## Table of Debye temperature, mean nearest-neighbour distance and bulk modulus for crystals that contain phosphorus

We calculate the Debye temperature, mean nearest-neighbour distance and bulk modulus of 11 crystals that contain phosphorus. We use PET-MAD-S 1.6 and run the calculations in UPET. The table below shows the results.

| crystal | structure | elastic Debye temperature (K) | mean nearest-neighbour distance (Å) | bulk modulus (GPa) |
|---|---|---|---|---|
| RbK3ZnP2 | R3m | 190.0 | 2.86 | 18 |
| In3SbP2 | C222_1 | 249.2 | 2.61 | 57 |
| Mo2SiP | P-6m2 | 637.5 | 2.46 | 197 |
| Al4PN3 | P3m1 | 736.6 | 1.94 | 153 |
| CuAg3Ge4P4S4 | R3m | 305.8 | 2.26 | 68 |
| Al2InAsP2 | Cm | 375.8 | 2.41 | 69 |
| Al5SbAs2P2 | Imm2 | 397.1 | 2.45 | 68 |
| Al3SbAsP | P3m1 | 364.8 | 2.46 | 64 |
| Ga2In3P5 | Imm2 | 333.7 | 2.43 | 69 |
| GaTlAsP | Pmm2 | 251.9 | 2.48 | 61 |
| AlGa3Sb3P | Cm | 284.2 | 2.52 | 54 |

Al4PN3 shows the smallest mean nearest-neighbour distance, 1.94 Å. RbK3ZnP2 shows the largest, 2.86 Å. Crystals with a higher bulk modulus mostly have a smaller mean nearest-neighbour distance. An exception is Mo2SiP against CuAg3Ge4P4S4. Its bulk modulus is higher (197 GPa against 68 GPa), yet its mean nearest-neighbour distance is larger (2.46 Å against 2.26 Å).

Calculations like these leave open whether each crystal can actually be made. A few may exist only on paper.